**Results for crystals of two elements: band gaps**

We calculated the band gaps of 10 crystals of two elements with PBE in Quantum ESPRESSO 7.5. The table reports the results. The structures used here come from an earlier relaxation with r2SCAN. The mean atomic mass is not a result of the calculations. It follows directly from the formula.

| crystal | structure | band gap (eV) | mean atomic mass (u) |
|---|---|---|---|
| SiO2 | P3_221 | 5.97 | 20 |
| Na2S | antifluorite | 2.52 | 26 |
| ScN | zinc blende | 2.44 | 29 |
| SnO2 | P6_3/mmc | 1.67 | 50 |
| Sn3N4 | Fd-3m | 0.52 | 59 |
| TaAl | P3m1 | 0.00 | 104 |
| NbN | WC type | 0.00 | 53 |
| CaPd2 | cubic Laves | 0.00 | 84 |
| TiW | CsCl type | 0.00 | 116 |
| NbGe2 | P6_222 | 0.00 | 79 |

The mean atomic mass mostly falls as the band gap rises. One exception is Sn3N4. Its band gap of 0.52 eV exceeds the 0.00 eV of NbN, but its mean atomic mass (59 u) is higher than that of NbN (53 u).